The density of states near the Fermi level, outward shift of the neighbours and maximum shift of a host atom given below were computed for 13 tin vacancies at the PBEsol level, with VASP 6.6.1 used for all runs.

| crystal | crystal structure | defect | DOS within 0.4 eV of the Fermi level (states/eV per atom) | mean outward shift of neighbours (Å) | max. shift of a host atom (Å) |
|---|---|---|---|---|---|
| Zr3Sn | Pm-3n | Sn vacancy, cell of 31 atoms | 1.3 | -0.003 | 0.0 |
| TiFe2Sn | Heusler | Sn vacancy, cell of 31 atoms | 0.9 | -0.107 | 0.1 |
| Fe3Sn | P6_3/mmc | Sn vacancy, cell of 23 atoms | 0.8 | -0.069 | 0.1 |
| SnAs | rock salt | Sn vacancy, cell of 31 atoms | 0.4 | 0.053 | 0.1 |
| PtSn | NiAs type | Sn vacancy, cell of 31 atoms | 0.4 | 0.050 | 0.1 |
| MgCu4Sn | F-43m | Sn vacancy, cell of 23 atoms | 0.3 | -0.049 | 0.3 |
| Sn | P6_3/mmc | Sn vacancy (site 1 of 2), cell of 31 atoms | 0.3 | -0.551 | 0.8 |
| LiLaSnP2 | Pmmm | Sn vacancy, cell of 29 atoms | 0.3 | -0.143 | 0.3 |
| Ag12Sn3Sb | Pmm2 | Sn vacancy (site 1 of 3), cell of 31 atoms | 0.3 | -0.062 | 0.1 |
| Si3Ge5Sn2 | R3m | Sn vacancy (site 1 of 2), cell of 29 atoms | 0.2 | -0.684 | 2.1 |
| SiSn | R3m | Sn vacancy (site 5 of 5), cell of 29 atoms | 0.2 | -0.802 | 2.6 |
| Si7Sn | P3m1 | Sn vacancy, cell of 31 atoms | 0.2 | -0.583 | 0.7 |
| Si6GeSn3 | R3m | Sn vacancy (site 3 of 3), cell of 29 atoms | 0.2 | -0.744 | 2.3 |

The smallest outward shift of the neighbours is obtained for the Sn vacancy in SiSn (-0.802 Å) and the largest outward shift of the neighbours for the Sn vacancy in SnAs (0.053 Å). Outward shift of the neighbours and maximum shift of a host atom run roughly against each other: the crystals with a larger outward shift of the neighbours mostly have a smaller maximum shift of a host atom. Exceptions exist, such as the Sn vacancy in MgCu4Sn compared with the Sn vacancy in TiFe2Sn. The outward shift of the neighbours of the Sn vacancy in MgCu4Sn (-0.049 Å) is larger than that of the Sn vacancy in TiFe2Sn (-0.107 Å), but its maximum shift of a host atom (0.3 Å) is larger than 0.1 Å. The same is seen when the Sn vacancy in SnAs is compared with the Sn vacancy in Zr3Sn. Although the outward shift of the neighbours of the Sn vacancy in SnAs is larger (0.053 Å vs. -0.003 Å), the maximum shift of a host atom of the Sn vacancy in SnAs is larger, at 0.1 Å compared with 0.0 Å for the Sn vacancy in Zr3Sn. The mean outward shift of the neighbours is -0.703 Å for the 4 crystals that contain silicon and -0.098 Å for all others in the table.